## Crystals of space group Imm2 and their calculated mean nearest-neighbour distance and maximum zone-centre phonon frequency without LO shift

The mean nearest-neighbour distance and maximum zone-centre phonon frequency without LO shift given here for 10 crystals of space group Imm2 were obtained by calculation, with MACE-MPA-0 as the method and MACE as the code.

```
crystal     mean nearest-neighbour distance (Å)  max. phonon at Γ, no LO shift (cm⁻¹)
Ta4Al7Co                                   2.72                                 343.0
MnZn2Te3                                   2.70                                 181.1
SiGeSn2Se8                                 2.55                                 258.9
Ge3SnSe2S2                                 2.53                                 275.2
NaInCuS3                                   2.42                                 310.1
Ta3VWC5                                    2.18                                 656.6
BaSrRu2O6                                  2.14                                 568.2
Ta4GeSnC4                                  2.12                                 540.2
Ga2Sb3AsN4                                 2.10                                 600.4
HfTi2MoO8                                  1.98                                 739.3
```

The highest maximum zone-centre phonon frequency without LO shift in this set belongs to HfTi2MoO8 (739.3 cm⁻¹), and the lowest maximum zone-centre phonon frequency without LO shift belongs to MnZn2Te3 (181.1 cm⁻¹). For most pairs of crystals in the table, the one whose mean nearest-neighbour distance is larger has the lower maximum zone-centre phonon frequency without LO shift. A counterexample appears with Ta4Al7Co and SiGeSn2Se8: with 2.72 Å against 2.55 Å, Ta4Al7Co has the larger mean nearest-neighbour distance, and still its maximum zone-centre phonon frequency without LO shift is higher, at 343.0 cm⁻¹ compared with 258.9 cm⁻¹.